# Computed Debye temperature, Poisson's ratio and bulk modulus for crystals of space group Immm

The table below lists the Debye temperature, Poisson's ratio and bulk modulus of 16 crystals of space group Immm, as calculated with PET-OMat-S in UPET.

| crystal | elastic Debye temperature (K) | Poisson's ratio | bulk modulus (GPa) |
|---|---|---|---|
| Sn3Se2S | 222.9 | 0.3031 | 50 |
| Mg5Cd2Se7 | 324.2 | 0.2480 | 61 |
| CuAgAu2Sn2 | 178.1 | 0.3721 | 83 |
| Co2Ni3Si10 | 449.7 | 0.3514 | 148 |
| Ni3Ru2Si10 | 387.8 | 0.3807 | 155 |
| Ni4RuSi10 | 418.9 | 0.3697 | 156 |
| MnFeNiPt5 | 318.5 | 0.2753 | 170 |
| Pd2Pt4Si2Ge | 262.4 | 0.3672 | 172 |
| Fe2CoPt | 312.6 | 0.3556 | 177 |
| MnFeNi5Pt | 431.4 | 0.2802 | 179 |
| Sc3Ga2N5 | 630.1 | 0.2931 | 193 |
| Zr3HfO8 | 533.4 | 0.3082 | 199 |
| Hf2TiV2N5 | 579.0 | 0.2625 | 239 |
| Zr2Ti2VN5 | 687.0 | 0.2729 | 242 |
| Zr3Ti2N5 | 675.7 | 0.2657 | 245 |
| ZrHf4N5 | 480.3 | 0.2728 | 251 |

The Debye temperature ranges from 178.1 K for CuAgAu2Sn2 to 687.0 K for Zr2Ti2VN5. A tendency is apparent: where the bulk modulus is higher, the Debye temperature is usually higher as well. This does not hold for Fe2CoPt and Co2Ni3Si10. The bulk modulus is 177 GPa for Fe2CoPt and 148 GPa for Co2Ni3Si10, whereas the Debye temperature is 312.6 K for Fe2CoPt and 449.7 K for Co2Ni3Si10, so that the Debye temperature of Fe2CoPt is lower. For the 3 crystals in the table that contain titanium, the mean Debye temperature amounts to 647.2 K. The remaining crystals average 380.8 K.